For 10 crystals that contain silver, the elastic constant C13, transverse speed of sound and elastic constant C44 were calculated with PET-OMat-S using UPET, and the results are collected in the following table. The column for the mean atomic mass requires no calculation, as its values are determined by the chemical formula alone.

```
crystal,C13 (GPa),transverse speed of sound (km/s),mean atomic mass (u),C44 (GPa)
CuAgIr (P3m1),101.3,2.17,121.2,41.2
Ta2Ag (CdI2 type),92.2,1.62,156.6,30.6
Al3CoNiAg (P3m1),85.4,2.77,51.1,48.5
CoCu2Ag (P3m1),81.6,2.22,73.5,37.2
AlCu3Ag (R3m),80.5,2.13,65.1,33.4
In3Ni6Cu2Ag (P-6m2),63.4,2.24,77.6,31.9
AlCd2AgS4 (I-42m),50.2,2.06,61.0,25.9
SrAg2As2 (P4/nmm),48.4,1.63,90.6,18.2
InAg2BSe4 (I-4),45.5,1.76,82.2,21.1
ZnCuAgSiTe4 (I-4),37.3,1.88,96.9,26.8
```

At 2.77 km/s, the transverse speed of sound of Al3CoNiAg is highest among these crystals, and at 1.62 km/s, that of Ta2Ag is lowest. Sorting the crystals by transverse speed of sound reveals a general tendency for the elastic constant C44 to be higher where the transverse speed of sound is higher. A counterexample is provided by In3Ni6Cu2Ag, whose transverse speed of sound of 2.24 km/s is higher than the 2.17 km/s of CuAgIr, while its elastic constant C44 of 31.9 GPa is lower than that of CuAgIr, which is 41.2 GPa. Averaged over the 3 crystals that contain aluminium, the transverse speed of sound is 2.32 km/s, compared with 1.93 km/s for the others.